# Minimum direct gap and mean nearest-neighbour distance for a set of sheets that contain oxygen

Each row gives the calculated minimum direct gap and mean nearest-neighbour distance of one of 11 sheets that contain oxygen (PBE+D3(BJ), the unnamed code).

```
crystal	form	minimum direct gap (eV)	mean nearest-neighbour distance (Å)
LaBiI2O2	single layer	2.1	2.73
LaYI2O2	single layer	3.7	2.65
Bi2S2O	single layer	1.0	2.50
W4S3O5	single layer	1.8	2.13
MgSn2O3	single layer	2.3	2.12
MgSn3O4	single layer	0.4	2.11
NiO2	3 layers	1.2	1.88
Nb2O5	single layer	2.9	1.84
CrTeO6	single layer	1.3	1.73
Au2SO4	4 layers	1.5	1.66
HgSO4	single layer	2.3	1.60
```

The minimum direct gap does not follow the mean nearest-neighbour distance in any clear way here. The mean nearest-neighbour distance hardly separates W4S3O5 (2.13 Å) from MgSn3O4 (2.11 Å), but the minimum direct gap does: 1.8 eV against 0.4 eV. The minimum direct gap is largest for LaYI2O2, at 3.7 eV, and smallest for MgSn3O4, at 0.4 eV.